# Crystals that contain tungsten and their computed volume per atom and Young's modulus

These are my r2SCAN results from the unnamed code for 8 crystals that contain tungsten, listing the volume per atom and Young's modulus of each.

| crystal | structure | volume per atom (Å³) | Young's modulus (GPa) |
|---|---|---|---|
| LaWO4 | Cmmm | 14.446 | 141 |
| LuWO4 | Cmmm | 12.527 | 222 |
| ScWO4 | Cmmm | 11.579 | 246 |
| WMo3 | Fm-3m | 15.712 | 351 |
| WMo | P4/nmm | 15.767 | 368 |
| WMo | CsCl type | 15.759 | 375 |
| W3Mo | Fm-3m | 15.838 | 392 |
| WMoN2 | P-6m2 | 10.155 | 436 |

Of all the entries, W3Mo comes out with the largest volume per atom (15.838 Å³), while the smallest volume per atom belongs to WMoN2 (10.155 Å³). As far as I can tell, the volume per atom doesn't follow the Young's modulus here, in either direction.